Below are 6 crystals with the fcc structure, each with its volume per atom, elastic constant C44 and shear modulus as calculated with TPSS in VASP.

| crystal | volume per atom (Å³) | C44 (GPa) | shear modulus (GPa) |
|---|---|---|---|
| Ir | 14.342 | 275.8 | 235 |
| Rh | 13.754 | 204.8 | 167 |
| Pd | 14.885 | 77.5 | 51 |
| Ti | 16.982 | 63.3 | 41 |
| Al | 16.135 | 39.2 | 35 |
| Au | 17.459 | 40.7 | 27 |

The volume per atom ranges from 13.754 Å³ for Rh up to 17.459 Å³ for Au. Crystals with a larger volume per atom mostly have a lower shear modulus. Rh and Ir are one counterexample. The volume per atom of Ir (14.342 Å³) is larger than that of Rh (13.754 Å³), but the shear modulus of Ir (235 GPa) is higher than that of Rh (167 GPa).